Below you'll find 8 crystals that contain zirconium with their formation energy and density of states near the Fermi level. These are calculated values. The method was r2SCAN, run in GPAW. The mean atomic mass is simply taken from the composition.

```
crystal     structure  mean atomic mass (u)  formation energy (eV/atom)  DOS within 0.2 eV of the Fermi level (states/eV per atom)
ZrB2           P6/mmm                 37.61                       −1.07                                                       0.09
ZrTiC2           Pmmn                 40.78                       −0.98                                                       0.13
ZrHfTiS6         P3m1                 56.66                       −1.36                                                       0.28
ZrHf4N5          I4/m                 87.52                       −1.90                                                       0.30
ZrCr2MoN4        P3m1                 43.40                       −0.77                                                       0.37
KZr2AlO6        Fm-3m                 34.45                       −2.42                                                       0.44
Zr2TiMoSi4         Pm                 54.83                       −0.70                                                       0.50
ZrRuP           P-62m                 74.42                       −1.21                                                       0.61
```

Zr2TiMoSi4 comes out with the highest formation energy, −0.70 eV/atom. At the other end is KZr2AlO6, with −2.42 eV/atom. Sorting by formation energy doesn't bring the mean atomic mass into any clear order.